# Calculated minimum direct gap and electron affinity for films with (110) faces

Here we report the minimum direct gap and electron affinity for 9 films with (110) faces, all calculated with TPSS using VASP. Before these calculations, we relax all crystal structures with PBEsol.

| crystal | crystal structure | film | minimum direct gap (eV) | electron affinity (eV) |
|---|---|---|---|---|
| CsCl(110) | CsCl type | 11.5 Å | 4.702 | 0.8 |
| ZrHfO4(110) | I4_1/a | 7.1 Å | 3.759 | 2.1 |
| RbH(110) | rock salt | 12.6 Å | 3.047 | 0.7 |
| K2HgO2(110) | I4/mmm | 8.3 Å | 2.483 | 1.6 |
| MgO(110) | – | 7 Å, Mg at the surface | 2.116 | 2.4 |
| AlSb(110) | zinc blende | 10.9 Å | 1.193 | 4.4 |
| Pb2SeS(110) | P4/mmm | 12.0 Å | 1.044 | 3.3 |
| GeSnTeSe(110) | P4mm | 5.9 Å | 0.977 | 3.3 |
| In3As2P(110) | C222_1 | 17.1 Å | 0.955 | 3.9 |

The data show a tendency for the minimum direct gap to fall as the electron affinity rises, so crystals with a larger electron affinity mostly show a smaller minimum direct gap. AlSb(110) breaks the pattern relative to GeSnTeSe(110). Its electron affinity is larger (4.4 eV against 3.3 eV), while its minimum direct gap is larger (1.193 eV against 0.977 eV). CsCl(110) has the largest minimum direct gap in the table, at 4.702 eV, and In3As2P(110) has the smallest, at 0.955 eV.